Calculations with r2SCAN+D4, run in VASP 6.6.1, supply the formation energy and mean nearest-neighbour distance of the 18 crystals that contain sulfur in the table. We derive the mean atomic mass from the formula rather than from the calculations.

| crystal | structure | mean atomic mass (u) | formation energy (eV/atom) | mean nearest-neighbour distance (Å) |
|---|---|---|---|---|
| LuS | rock salt | 103.5 | −2.21 | 2.67 |
| Bi2SeSCl2 | Pmc2_1 | 100.0 | −0.82 | 2.76 |
| ZnCdSeS | R3m | 72.2 | −0.84 | 2.41 |
| Mg4CdSe2S3 | R3m | 46.4 | −1.44 | 2.48 |
| GaTlS2 | P3m1 | 84.6 | −0.48 | 2.47 |
| Bi4SeS3Cl4 | Pm | 96.1 | −0.83 | 2.73 |
| Sb2TeSeS | R3m | 96.4 | −0.23 | 2.86 |
| ZnIn2S4 | R3m | 60.5 | −0.81 | 2.44 |
| CdHgSeS | R3m | 106.0 | −0.50 | 2.58 |
| GaS | R3m | 50.9 | −0.82 | 2.33 |
| CsSN | Amm2 | 59.7 | −0.06 | 2.08 |
| GaSb3Te2S4 | Cm | 81.8 | −0.30 | 2.59 |
| CdS | zinc blende | 72.2 | −0.83 | 2.54 |
| SeS3 | Im-3m | 43.8 | 0.47 | 2.63 |
| CdHgS2 | P-4m2 | 94.3 | −0.53 | 2.54 |
| MgHgS2 | P-4m2 | 72.3 | −0.97 | 2.47 |
| Sb2TeSeS | Pm | 96.4 | −0.24 | 2.82 |
| SiS2 | Ibam | 30.7 | −0.81 | 2.13 |

The table shows a tendency for the mean nearest-neighbour distance to increase along with the mean atomic mass. Compare GaTlS2 with SeS3: the mean atomic mass of GaTlS2, 84.6 u, exceeds that of SeS3, 43.8 u, yet the mean nearest-neighbour distance of GaTlS2, 2.47 Å, is smaller than the 2.63 Å of SeS3. We also find the reverse behaviour for ZnCdSeS and Mg4CdSe2S3: the mean atomic mass of ZnCdSeS (72.2 u) is higher than that of Mg4CdSe2S3 (46.4 u), but the mean nearest-neighbour distance of ZnCdSeS (2.41 Å) is smaller than that of Mg4CdSe2S3 (2.48 Å). CsSN has the smallest mean nearest-neighbour distance of the set and Sb2TeSeS (R3m) the largest, with 2.08 Å and 2.86 Å.